### Results for crystals of four elements: minimum optical phonon frequency and density

Listed below are 14 crystals of four elements together with their minimum optical phonon frequency and density. Each value is the result of a SevenNet-0 calculation performed in SevenNet 0.13.0.

| crystal | structure | min. optical phonon at Γ (cm⁻¹) | density (g/cm³) |
|---|---|---|---|
| NbCrWN3 | Imm2 | -78 | 9.981 |
| Ni3PtTe3Se | P3m1 | -33 | 9.239 |
| CaNb2Pb3O9 | P-3m1 | -148 | 7.106 |
| BaLaMn2Sb4 | I4mm | -37 | 6.288 |
| MgGe2PbN4 | Cm | -89 | 6.237 |
| GaInB2N4 | Cm | 106 | 5.745 |
| YGa2InN4 | P-42m | 121 | 5.729 |
| CaNb2Sn3O9 | P-3m1 | -156 | 5.136 |
| Li2TaNbO6 | P4/mmm | -259 | 5.063 |
| TiMo2Si2C5 | R3m | 42 | 4.989 |
| LiYZr2O6 | Amm2 | -184 | 4.300 |
| Li2Zn2PN | R3m | 105 | 4.024 |
| TiGeN2O | Cc | 105 | 3.451 |
| Ca2MgPN | P4/mmm | -106 | 2.624 |

No crystal in the table exceeds the minimum optical phonon frequency of YGa2InN4, which is 121 cm⁻¹, and none falls below that of Li2TaNbO6, which is -259 cm⁻¹. In this table, the minimum optical phonon frequency shows no clear dependence on the density. A negative value among the phonon frequencies stands for an imaginary frequency. It follows that the structure is unstable in the form in which it was calculated.